Table of effective electron mass, minimum direct gap and volume per atom for crystals of space group P-4m2

Calculations with MS2 in GPAW gave the effective electron mass, minimum direct gap and volume per atom of 14 crystals of space group P-4m2. The table shows the results.

```
crystal    electron mass (mₑ)  minimum direct gap (eV)  volume per atom (Å³)
LiInTe2                 0.157                      1.3                  32.6
Na2InCuP2               0.102                      0.4                  19.5
AlInP2                  0.337                      2.2                  22.9
ZrGeO4                  0.260                      1.3                  10.6
ScAlN2                  0.618                      3.2                  12.4
AlBAs2                  0.411                      1.1                  18.0
InBN2                   0.166                      0.9                   9.9
GaAlN2                  0.237                      2.9                  11.1
Na2LiInP2               0.123                      1.0                  20.3
HfSnO4                  0.289                      2.4                  11.2
CuAgCl2                 0.222                      0.4                  22.6
AlBN2                   0.409                      3.5                   8.1
MgHgS2                  0.182                      1.5                  24.3
ScInN2                  0.255                      1.9                  15.0
```

The minimum direct gap tends to follow the effective electron mass. When the effective electron mass is larger, the minimum direct gap is mostly larger. An exception is AlBAs2. Its effective electron mass of 0.411 mₑ is larger than the 0.237 mₑ of GaAlN2. Its minimum direct gap of 1.1 eV is smaller than the 2.9 eV of GaAlN2. Crystals that contain aluminium number 5. On average their effective electron mass is 0.402 mₑ, against 0.195 mₑ for the others. AlBAs2 and AlBN2 have nearly the same effective electron mass, 0.411 mₑ and 0.409 mₑ. Their minimum direct gap differs clearly: 1.1 eV against 3.5 eV.